This table holds calculated values for 12 crystals of space group P4/mmm. It gives their density of states near the Fermi level, density and formation energy. PBE in SIESTA was used. The column for mean atomic mass follows directly from each formula.

| crystal | DOS within 0.2 eV of the Fermi level (states/eV per atom) | mean atomic mass (u) | density (g/cm³) | formation energy (eV/atom) |
|---|---|---|---|---|
| HgRu2Si | 1.1 | 108 | 11.9 | -0.2199 |
| La6ZnAlC2 | 1.1 | 95 | 5.6 | -0.1328 |
| La2ZnAu | 0.9 | 135 | 8.5 | -0.4787 |
| InPt2Ir | 0.8 | 174 | 17.6 | -0.1104 |
| Hf2MnNi | 0.7 | 118 | 12.3 | -0.3194 |
| NiRuSi4 | 0.4 | 45 | 5.2 | -0.3141 |
| YTiSO2 | 0.3 | 40 | 4.6 | -2.4860 |
| VWSi4 | 0.3 | 58 | 7.2 | -0.3897 |
| Na3Ag2 | 0.3 | 57 | 3.8 | 0.0234 |
| Ca2VFeO6 | 0.3 | 28 | 4.3 | -2.5639 |
| SrCaNb2O6 | 0.2 | 41 | 5.1 | -2.9053 |
| Mg2AsH | 0.1 | 31 | 3.1 | -0.4127 |

The density and the mean atomic mass tend to rise together. A higher density mostly goes with a higher mean atomic mass. The tendency does not hold for YTiSO2 and Na3Ag2. The density of YTiSO2 is higher (4.6 g/cm³, against 3.8 g/cm³ for Na3Ag2). Its mean atomic mass is lower (40 u, against 57 u). Na3Ag2 has heavier atoms, yet it is less dense than YTiSO2. The reason is that its atoms take up more room. The volume per atom is 25.1 Å³ for Na3Ag2 and 14.7 Å³ for YTiSO2. The density ranges from 3.1 g/cm³ for Mg2AsH to 17.6 g/cm³ for InPt2Ir.